Calculated band gap, ionisation energy and electron affinity of films with (11-20) faces

Below are 10 films with (11-20) faces with their band gap, ionisation energy and electron affinity. All values are calculated, with HSEsol in the unnamed plane-wave code. Before the calculations, the crystal structures had been relaxed with r2SCAN.

| crystal | crystal structure | film | band gap (eV) | ionisation energy (eV) | electron affinity (eV) |
|---|---|---|---|---|---|
| AlInBiAs(11-20) | R3m | 20.1 Å | 0.593 | 4.83 | 4.23 |
| In4CdSb4S(11-20) | R3m | 6.8 Å | 0.914 | 5.13 | 4.22 |
| Ga2BSbAs2(11-20) | P3m1 | 9.7 Å | 1.150 | 5.24 | 4.09 |
| Ga4SbAsP2(11-20) | R3m | 10.2 Å | 1.161 | 5.25 | 4.09 |
| NaCrS2(11-20) | R-3m | 8.8 Å | 1.196 | 5.07 | 3.88 |
| In5Sb2AsP2(11-20) | R3m | 8.7 Å | 1.413 | 5.24 | 3.82 |
| Y2GaInN4(11-20) | R-3m | 8.4 Å | 1.674 | 4.28 | 2.60 |
| Cs2O(11-20) | R-3m | 10.3 Å | 1.693 | 2.78 | 1.08 |
| HgZnTe2(11-20) | R3m | 4.4 Å | 2.398 | 5.75 | 3.35 |
| Si3Sn(11-20) | P3m1 | 4.0 Å, H-capped | 3.406 | 5.92 | 2.52 |

The band gap ranges from 0.593 eV for AlInBiAs(11-20) to 3.406 eV for Si3Sn(11-20). Crystals with a larger band gap mostly have a smaller electron affinity. One deviation concerns HgZnTe2(11-20) and Y2GaInN4(11-20): with 2.398 eV against 1.674 eV, HgZnTe2(11-20) has the larger band gap, yet its electron affinity, 3.35 eV, is larger than the 2.60 eV of Y2GaInN4(11-20). I would point to Y2GaInN4(11-20) and Cs2O(11-20), whose band gap is 1.674 eV and 1.693 eV, nearly the same, while the electron affinity is 2.60 eV for Y2GaInN4(11-20) and 1.08 eV for Cs2O(11-20).